Volume per atom and lattice parameter c, crystals of space group P-31m

Volume per atom and lattice parameter c of 7 crystals of space group P-31m, from OFR2 calculations in VASP.

```
crystal   volume per atom (Å³)  c (Å)
Mo2N                     12.12  4.802
Cr2N                      9.48  4.376
Mn2N                      9.62  4.340
MgZn5Te6                 23.50  6.589
W2N                      12.24  4.797
MgZnTe2                  24.29  6.610
Mg5ZnTe6                 25.08  6.726
```

Lattice parameter c and volume per atom tend to rise together in this table. Mo2N and W2N go against this. Mo2N has the larger lattice parameter c (4.802 Å against 4.797 Å) but a smaller volume per atom (12.12 Å³ against 12.24 Å³). Averaged over the 3 crystals that contain tellurium, lattice parameter c is 6.642 Å. The remaining crystals average 4.579 Å. Of all entries, Mg5ZnTe6 has the largest lattice parameter c and Mn2N the smallest lattice parameter c, with 6.726 Å and 4.340 Å.